The table gives calculated lattice parameter a and Young's modulus for 9 crystals of space group P2_13. The calculations were done in VASP 6.6.1 at the PBE level.

```
crystal   a (Å)  Young's modulus (GPa)
Al2AsP   6.8740                  113.9
ZrSO     5.7449                  138.4
HfSO     5.6952                  155.5
PdSi     4.8807                   68.9
OsSi     4.7930                  209.4
IrSi     4.7697                  225.2
RuSi     4.7351                  259.8
FeSi     4.4478                  344.6
CoSi     4.4292                  298.2
```

When we compare the lattice parameter a with the Young's modulus, we see that a larger lattice parameter a usually comes with a lower Young's modulus. This does not hold for ZrSO and PdSi, though: the lattice parameter a of ZrSO is larger (5.7449 Å compared with 4.8807 Å), yet its Young's modulus is higher than that of PdSi (138.4 GPa compared with 68.9 GPa). If we only looked at the lattice parameter a, PdSi and OsSi would seem alike (4.8807 Å and 4.7930 Å), but the Young's modulus separates them clearly (68.9 GPa against 209.4 GPa). FeSi comes out with the highest Young's modulus in the table, 344.6 GPa, while PdSi has the lowest, 68.9 GPa.